Table of substitution energy and density of states near the Fermi level for point defects in crystals that contain barium

This report covers 12 point defects in crystals that contain barium. For each of them I calculated the substitution energy and density of states near the Fermi level with PBEsol in VASP 6.6.1, and the table gives the values.

| crystal | crystal structure | defect | substitution energy (eV) | DOS within 0.4 eV of the Fermi level (states/eV per atom) |
|---|---|---|---|---|
| BaMg2Tl | Heusler | Hg-doped, cell of 32 atoms | -0.2 | 0.4 |
| BaSrSi4 | P2/m | Ge-doped, cell of 24 atoms | -0.1 | 0.3 |
| Ba2MgInGe2 | Pmm2 | Cd-doped, cell of 24 atoms | -0.1 | 0.5 |
| BaPtSi3 | I4mm | Ir-doped, cell of 25 atoms | 0.4 | 0.3 |
| BaSrBi6 | P4/mmm | Lu-doped, cell of 32 atoms | 0.8 | 0.5 |
| BaIr2P2 | I4/mmm | Se-doped, cell of 25 atoms | 0.9 | 0.4 |
| Ba2Mn3As2O2 | I-4m2 | Ge-doped, cell of 36 atoms | 0.9 | 0.4 |
| BaFe2As2 | I4/mmm | Sb-doped, cell of 25 atoms | 1.1 | 0.8 |
| Ba2SrSi6 | P-1 | K-doped, cell of 36 atoms | 1.5 | 0.3 |
| BaFe2AsP | I4mm | K-doped, cell of 25 atoms | 1.5 | 0.8 |
| BaAl4 | I4/mmm | K-doped, cell of 25 atoms | 1.6 | 0.3 |
| BaRuO3 | R-3m | Se-doped, cell of 30 atoms | 3.8 | 0.6 |

In this table, the density of states near the Fermi level and the substitution energy show no clear connection.